# Computed minimum direct gaps of crystals that contain oxygen

For 10 crystals that contain oxygen, the table reports the minimum direct gaps. These are calculated values: GPAW was used with PBE0@PBE throughout. All crystal structures in this set come from an earlier relaxation with PBEsol. Unlike the other columns, the mean atomic mass was not calculated but taken from the formula of each crystal.

```json
[
  {"crystal": "SnO2", "structure": "P4_2/nmc", "mean atomic mass (u)": 50.24, "minimum direct gap (eV)": 3.3},
  {"crystal": "Li2TaNbO6", "structure": "R-3", "mean atomic mass (u)": 38.37, "minimum direct gap (eV)": 5.6},
  {"crystal": "Ba2SrWO6", "structure": "R-3", "mean atomic mass (u)": 64.21, "minimum direct gap (eV)": 5.5},
  {"crystal": "ZrHfO4", "structure": "Cmmm", "mean atomic mass (u)": 55.62, "minimum direct gap (eV)": 6.4},
  {"crystal": "SnSiO4", "structure": "P321", "mean atomic mass (u)": 35.13, "minimum direct gap (eV)": 4.8},
  {"crystal": "NaTaO3", "structure": "R3c", "mean atomic mass (u)": 50.39, "minimum direct gap (eV)": 5.3},
  {"crystal": "MgZn3O4", "structure": "Cm", "mean atomic mass (u)": 35.56, "minimum direct gap (eV)": 3.9},
  {"crystal": "WO3", "structure": "P4/nmm", "mean atomic mass (u)": 57.96, "minimum direct gap (eV)": 2.8},
  {"crystal": "NaReO4", "structure": "I4_1/a", "mean atomic mass (u)": 45.53, "minimum direct gap (eV)": 6.0},
  {"crystal": "MgAl2O4", "structure": "spinel", "mean atomic mass (u)": 20.32, "minimum direct gap (eV)": 7.8}
]
```

There is no clear connection between the mean atomic mass and the minimum direct gap among these crystals. Of all crystals in the table, MgAl2O4 has the largest minimum direct gap (7.8 eV) and WO3 the smallest (2.8 eV).